### Crystals that contain oxygen: calculated density and mean nearest-neighbour distance

The table lists the density and mean nearest-neighbour distance of 14 crystals that contain oxygen, calculated with PET-MAD-S 1.6+D3(BJ) in UPET.

```
crystal,density (g/cm³),mean nearest-neighbour distance (Å)
Si2N2O (Cmc2_1),2.8,1.6602
CaLi2SiO4 (I-42m),3.0,1.8038
V2AlBiO8 (P-1),5.8,1.7936
Ti3SiO8 (P2/m),4.3,1.8599
HfSi2GeO8 (Imm2),6.5,1.7970
TiO2 (Pbca),4.2,1.8733
AlInO3 (R3c),6.3,1.9233
Ag2O (Pn-3m),7.2,2.0515
BaTiO3 (Amm2),6.0,2.0652
Ga2O3 (R-3c),6.5,1.9217
HfO2 (fluorite),10.9,2.1836
BaZrSi3O9 (P-6c2),3.8,1.7306
In2O3 (Fdd2),7.6,2.1092
GeO2 (P4_12_12),4.1,1.7459
```

In this set, Si2N2O has the lowest density, 2.8 g/cm³, and HfO2 the highest, 10.9 g/cm³. Crystals with a larger mean nearest-neighbour distance mostly have a higher density as well. The tendency fails for TiO2 and HfSi2GeO8. Although TiO2 has the larger mean nearest-neighbour distance, 1.8733 Å against 1.7970 Å, its density of 4.2 g/cm³ is lower than the 6.5 g/cm³ of HfSi2GeO8. The mean nearest-neighbour distance hardly distinguishes CaLi2SiO4 from HfSi2GeO8, at 1.8038 Å and 1.7970 Å. The density, at 3.0 g/cm³ and 6.5 g/cm³, does.